## Calculated volume per atom and density for crystals that contain titanium

The table below lists the volume per atom and density of 15 crystals that contain titanium, calculated with PBE in VASP. The column for the mean atomic mass is taken from the formula rather than from the calculations.

```
crystal            volume per atom (Å³)  mean atomic mass (u)  density (g/cm³)
TiTa2Si3 (P6/mmm)                  16.6                    82             8.22
TiHg3Sb2 (P6/mmm)                  26.4                   149             9.35
Ba2TiO4 (P4/mmm)                   19.9                    55             4.61
TiPdSe2 (P3m1)                     20.8                    78             6.25
Ti5N2O3 (P-6m2)                     9.8                    32             5.33
Mg2Ti2O3 (C2)                      10.9                    27             4.18
TiIn4 (P6/mmm)                     26.2                   101             6.42
TiIn4 (Pm-3m)                      31.9                   101             5.27
TiSi5 (P6/mmm)                     14.5                    31             3.59
ZrTi2B3 (P-6m2)                    12.8                    37             4.73
Ti3Pb2O2 (P6/mmm)                  21.1                    84             6.63
Ti5MoSi (P-6m2)                    16.5                    52             5.21
Dy2Ti (P6/mmm)                     25.7                   124             8.03
Ti2Te2S (P-3m1)                    23.1                    77             5.51
TiCo (P4/mmm)                      13.1                    53             6.78
```

TiHg3Sb2 has the highest density in the table, at 9.35 g/cm³, and TiSi5 the lowest, at 3.59 g/cm³. The density mostly rises along with the mean atomic mass. TiIn4 (Pm-3m) and TiCo go against this: TiIn4 (Pm-3m) has a mean atomic mass of 101 u and TiCo one of 53 u, but the density is 5.27 g/cm³ for TiIn4 (Pm-3m) and 6.78 g/cm³ for TiCo, so that of TiIn4 (Pm-3m) is lower. Compared with TiCo, TiIn4 (Pm-3m) has heavier atoms, yet it is less dense. That is because each of its atoms has more space, 31.9 Å³ against 13.1 Å³. Density is mean atomic mass over volume per atom, and here the volume term wins.